# Table of elastic constant C44 and Young's modulus for crystals of space group I4/mmm

The table below lists elastic constant C44 and Young's modulus for 9 crystals of space group I4/mmm, calculated with PBE in VASP.

```
crystal    C44 (GPa)  Young's modulus (GPa)
HfTi2C3        161.8                 422.33
Zr3CN2         147.0                 401.44
Al2Co          138.5                 169.15
YSc2InN4       122.9                 279.69
Y2Sc2InN5      121.6                 285.46
ZrAl3           83.1                 198.48
Ba2PbO4         37.0                 109.72
LiAgO           15.4                  62.87
Cs2CdF4          9.5                  35.12
```

In most pairs of crystals, the one with the higher elastic constant C44 also has the higher Young's modulus. For Al2Co and Y2Sc2InN5 the order is different: Al2Co has the higher elastic constant C44 (138.5 GPa versus 121.6 GPa), while its Young's modulus (169.15 GPa) is lower than that of Y2Sc2InN5 (285.46 GPa). The highest Young's modulus in the table belongs to HfTi2C3 (422.33 GPa), the lowest to Cs2CdF4 (35.12 GPa).